Density and mean nearest-neighbour distance computed for crystals that contain arsenic

Calculations with PET-MAD-S 1.6 in UPET were carried out for 9 crystals that contain arsenic, and the resulting density and mean nearest-neighbour distance are tabulated below.

| crystal | density (g/cm³) | mean nearest-neighbour distance (Å) |
|---|---|---|
| ScTaAlAs (Pm) | 7.8 | 2.6107 |
| Ac4AsPH4Br2 (C2/m) | 7.2 | 2.7265 |
| CuAg2AsSe4 (Fmm2) | 5.7 | 2.4675 |
| Ga2AsN (P3m1) | 5.7 | 2.0924 |
| Ga3In2As5 (I-4m2) | 5.4 | 2.5062 |
| Al2In2As3P (R3m) | 4.5 | 2.4865 |
| Al4As3N (Amm2) | 3.7 | 2.1876 |
| AlAsPN (R3m) | 3.7 | 2.0750 |
| Na3AsP2H18 (P-3m1) | 1.7 | 1.6505 |

Ac4AsPH4Br2 has the largest mean nearest-neighbour distance of the table, 2.7265 Å, and Na3AsP2H18 the smallest, 1.6505 Å. Where the mean nearest-neighbour distance is larger, the density is usually higher too. Al2In2As3P does not follow this tendency. Compared with Ga2AsN, it has the larger mean nearest-neighbour distance (2.4865 Å against 2.0924 Å), but the lower density (4.5 g/cm³ against 5.7 g/cm³).